This table covers 15 crystals of three elements. Their c-axis lattice thermal conductivity at 300 K, formation energy and volume per atom were calculated in UPET at the PET-OMAD-S+D3(BJ) level. The mean atomic mass is not a calculated result but follows from the formula.

| crystal | c-axis lattice thermal conductivity at 300 K (W/(m K)) | formation energy (eV/atom) | mean atomic mass (u) | volume per atom (Å³) |
|---|---|---|---|---|
| MgGeN2 (I-42d) | 64.5 | -0.7718 | 31 | 11.543 |
| ScInN2 (I4_1/amd) | 10.1 | -1.0349 | 47 | 11.606 |
| YInN2 (I4_1/amd) | 10.7 | -0.9734 | 58 | 13.187 |
| Al2GaN3 (P3m1) | 91.0 | -1.2451 | 28 | 10.601 |
| ScAlN2 (R-3m) | 27.3 | -1.8005 | 25 | 9.501 |
| MgGeAs2 (I-42d) | 5.5 | -0.1864 | 62 | 23.842 |
| GaAlP2 (P3m1) | 38.0 | -0.4364 | 40 | 19.763 |
| ScAl2N3 (P3m1) | 64.3 | -1.5396 | 23 | 11.462 |
| Al2InN3 (P3m1) | 43.5 | -0.9506 | 35 | 11.859 |
| InAlSb2 (P-4m2) | 10.0 | -0.0037 | 96 | 30.594 |
| ZnAl2Se4 (I-4) | 7.0 | -0.7391 | 62 | 22.516 |
| HgAl2Se4 (I-4) | 1.9 | -0.6124 | 81 | 24.072 |
| LuInN2 (I4_1/amd) | 7.1 | -0.8525 | 79 | 12.404 |
| Be2SeS (I-42d) | 69.2 | -0.9721 | 32 | 15.005 |
| MgGeP2 (I-42d) | 12.7 | -0.2640 | 40 | 21.320 |

Of all entries, Al2GaN3 has the highest c-axis lattice thermal conductivity at 300 K, at 91.0 W/(m K), and HgAl2Se4 the lowest, at 1.9 W/(m K). On the whole, entries whose mean atomic mass is higher show a lower c-axis lattice thermal conductivity at 300 K. InAlSb2 runs against this trend: its mean atomic mass is higher than that of MgGeAs2 (96 u against 62 u), yet its c-axis lattice thermal conductivity at 300 K, at 10.0 W/(m K), is higher than the 5.5 W/(m K) of MgGeAs2.